### Calculated lattice parameter a and minimum direct gap of crystals with the Heusler structure

For 11 crystals with the Heusler structure, we collect here the lattice parameter a and minimum direct gap as obtained from r2SCAN calculations carried out in VASP 6.6.1.

```
crystal  a (Å)  minimum direct gap (eV)
NaLi2P    6.22                    3.197
Li2TlSb   7.04                    0.543
KLi2Sb    7.20                    2.192
Sr2AuP    7.52                    1.265
Sr2AuAs   7.62                    1.137
Sr2AuSb   7.89                    1.051
Ba2AuAs   7.98                    1.113
CsK2P     8.13                    1.786
Ba2AuSb   8.27                    1.240
Ba2AgSb   8.32                    0.845
CsK2Sb    8.65                    1.574
```

The largest minimum direct gap in the table belongs to NaLi2P (3.197 eV), and the smallest to Li2TlSb (0.543 eV). Within this table, the minimum direct gap and the lattice parameter a show no clear relation to each other. The 3 crystals that contain phosphorus have a mean minimum direct gap of 2.083 eV, compared with 1.212 eV for the rest. When one element is replaced by the next down its group of the periodic table, the minimum direct gap falls at each step: Sr2AuP 1.265 eV, Sr2AuAs 1.137 eV, Sr2AuSb 1.051 eV.